Table 1 gives calculated values of lattice parameter c and Fermi velocity for 8 crystals of space group P3m1 that contain carbon. The calculations used PBEsol and were run in ABINIT. The mean atomic mass requires no calculation beyond the formula of each crystal.

| crystal | c (Å) | mean Fermi velocity (×10⁵ m/s) | mean atomic mass (u) |
|---|---|---|---|
| HfTaC | 5.09 | 3.029 | 123.8 |
| WMoC2 | 5.94 | 3.407 | 76.0 |
| Nb2CN | 5.82 | 3.660 | 53.0 |
| HfWC | 4.99 | 2.249 | 124.8 |
| RuWC2 | 5.62 | 3.000 | 77.2 |
| HfMoC | 4.96 | 2.189 | 95.5 |
| Si3C | 5.89 | 5.585 | 24.1 |
| TaWC2 | 5.72 | 3.711 | 97.2 |

Where the lattice parameter c is larger, the Fermi velocity is usually higher as well. One exception concerns WMoC2 and TaWC2. Of the two, WMoC2 has the larger lattice parameter c, at 5.94 Å compared with 5.72 Å. Its Fermi velocity of 3.407 ×10⁵ m/s is nevertheless lower than the 3.711 ×10⁵ m/s found for TaWC2. Across the table, the Fermi velocity is highest for Si3C and lowest for HfMoC. The two values are 5.585 ×10⁵ m/s and 2.189 ×10⁵ m/s.